# Minimum direct gaps of crystals that contain gallium

Using HSE03 in VASP, the minimum direct gaps were calculated for 9 crystals that contain gallium, and the results are tabulated below. Each structure had first been relaxed with r2SCAN. Unlike the other columns, the mean atomic mass comes from the formula alone.

```
crystal               mean atomic mass (u)  minimum direct gap (eV)
GaAl3N4 (Cm)                         25.84                     4.66
GaAlN2 (P-4m2)                       31.18                     3.95
MgGaInO4 (Imma)                      38.98                     3.65
YGaO3 (Pnma)                         41.33                     5.49
GaInCdO4 (Imma)                      51.56                     2.49
GaCuSeO (P3m1)                       57.06                     0.70
Ga3SbAs2 (P3m1)                      80.13                     0.17
GaAgTeS (I2_12_12_1)                 84.31                     1.36
GaCuTe2 (I-42d)                      97.12                     1.06
```

Where the mean atomic mass is higher, the minimum direct gap is mostly smaller. For YGaO3 and GaAlN2 the order is different: YGaO3 has the higher mean atomic mass (41.33 u versus 31.18 u), while its minimum direct gap (5.49 eV) is larger than that of GaAlN2 (3.95 eV). Another exception is GaAgTeS. Although it has a higher mean atomic mass than GaCuSeO (84.31 u compared with 57.06 u), its minimum direct gap of 1.36 eV is larger than the 0.70 eV found for GaCuSeO.